LDA calculations with GPAW were performed for 7 indium-doped crystals, and the resulting density of states near the Fermi level and substitution energy are given in the table.

| crystal | crystal structure | defect | DOS within 0.4 eV of the Fermi level (states/eV per atom) | substitution energy (eV) |
|---|---|---|---|---|
| Ge6SnPb | P3m1 | In-doped, cell of 32 atoms | 0.13 | 0.04 |
| CoNiSi4 | R-3m | In-doped, cell of 24 atoms | 0.23 | 1.85 |
| Al4CuPt | I422 | In-doped, cell of 24 atoms | 0.36 | 0.57 |
| Ti4AlGeC2 | P-6m2 | In-doped, cell of 32 atoms | 0.37 | 0.81 |
| Ca2Au2Pb | P4/mbm | In-doped, cell of 30 atoms | 0.44 | −0.08 |
| NiSnSb2 | R3m | In-doped, cell of 28 atoms | 0.47 | −1.09 |
| TiMoSi2 | Pmm2 | In-doped, cell of 32 atoms | 0.51 | 1.55 |

Among the crystals listed, In-doped CoNiSi4 exhibits the highest substitution energy, at 1.85 eV, while In-doped NiSnSb2 exhibits the lowest, at −1.09 eV. For the crystals considered here, density of states near the Fermi level and substitution energy vary largely independently of each other.

The defects considered are neutral, and the pure elements serve as reference for the exchanged atoms in their energies.